## Films with (11-20) faces that contain boron: density of states near the Fermi level and maximum atomic spin moment

I ran PBEsol calculations in GPAW on 6 films with (11-20) faces that contain boron to get their density of states near the Fermi level and maximum atomic spin moment. The table gives the results.

```
crystal                             film  DOS within 0.2 eV of the Fermi level (states/eV per atom)  max. spin moment of an atom (μB)
Cr3Mo2B10(11-20)  7 Å, Mo at the surface                                                      0.675                              0.43
V2Cr3B10(11-20)    7 Å, V at the surface                                                      0.666                              0.46
CrB2(11-20)       7 Å, Cr at the surface                                                      0.608                              0.62
Cr3W2B10(11-20)    7 Å, W at the surface                                                      0.679                              0.65
Mn2Al3B10(11-20)  8 Å, Mn at the surface                                                      0.326                              2.24
Ta2MnB6(11-20)    9 Å, Mn at the surface                                                      0.269                              2.51
```

The largest maximum atomic spin moment here belongs to Ta2MnB6(11-20), at 2.51 μB. At the other end is Cr3Mo2B10(11-20), with 0.43 μB. As a rule, a larger maximum atomic spin moment goes with a lower density of states near the Fermi level in this table. An exception I find is Cr3W2B10(11-20), whose maximum atomic spin moment (0.65 μB) is larger than that of V2Cr3B10(11-20) (0.46 μB) while its density of states near the Fermi level (0.679 states/eV per atom) is higher than that of V2Cr3B10(11-20) (0.666 states/eV per atom).